We calculated densities for 14 crystals of space group P6/mmm. The method was BLYP, and the program was the unnamed code. The formula of each crystal fixes its mean atomic mass. The calculations play no part in it.

```
crystal	mean atomic mass (u)	density (g/cm³)
B	11	2.58
Mg	24	1.69
Cr	52	7.04
Co	59	8.46
Sr	88	2.56
Y	89	4.42
Zr	91	6.33
Nb	93	8.02
Rh	103	11.18
Sb	122	6.63
Ba	137	3.40
Lu	175	9.77
W	184	17.80
Os	190	20.58
```

- Where the density is higher, the mean atomic mass is usually higher too.
- Co and Ba go against the tendency. The density is higher for Co, at 8.46 g/cm³ against 3.40 g/cm³. Its mean atomic mass is still lower, at 59 u against 137 u.
- The lower density of Ba compared with Co comes from volume. The volume per atom is 67.16 Å³ for Ba and 11.56 Å³ for Co. This more than makes up for the heavier atoms of Ba.
- Cr and Y are another exception. Cr has the higher density, at 7.04 g/cm³ against 4.42 g/cm³. Yet its mean atomic mass is lower, at 52 u against 89 u.
- Y is less dense than Cr, although its atoms are heavier. Its atoms take up more room, with 33.42 Å³ per atom against 12.26 Å³. Density is mean atomic mass over volume per atom, so the larger volume accounts for the difference.
- The highest density belongs to Os. The lowest belongs to Mg.
- Consider B and Sr. Their density is almost equal, at 2.58 g/cm³ and 2.56 g/cm³. Their mean atomic mass is not, at 11 u and 88 u.